Calculated density of states near the Fermi level and distance to the site's neighbours for point defects in crystals that contain tellurium

This table gives the density of states near the Fermi level and distance to the site's neighbours of 7 point defects in crystals that contain tellurium. The values are results of calculations with PBE+D3 in CP2K.

```
crystal      crystal structure                                                                 defect  DOS within 0.4 eV of the Fermi level (states/eV per atom)  mean distance to neighbours (Å)
In2Sb2Te5Se                 Cm                                                                 20% Bi                                                      0.367                             3.13
GaSbTeSe2                  R3m                                             Pb-doped, cell of 35 atoms                                                      0.182                             3.05
Sn2TeSe2S                 P3m1     As-doped, −1% biaxial strain in the (0001) plane, cell of 24 atoms                                                      0.244                             2.71
Sn4Te3Se2S3                 Pm                                             Cl-doped, cell of 24 atoms                                                      0.277                             2.89
Sn2TeSeS2                 P3m1  Bi-doped, −0.75% biaxial strain in the (0001) plane, cell of 24 atoms                                                      0.302                             3.01
CuTe                      Pmmn                                                                 25% Bi                                                      0.379                             2.82
Cu5Sn2Te7                   C2                                                                 20% In                                                      0.336                             2.85
```

No clear connection between the density of states near the Fermi level and the distance to the site's neighbours can be seen here. The density of states near the Fermi level reaches its maximum for CuTe with 25% Bi and its minimum for Pb-doped GaSbTeSe2. The two values are 0.379 states/eV per atom and 0.182 states/eV per atom.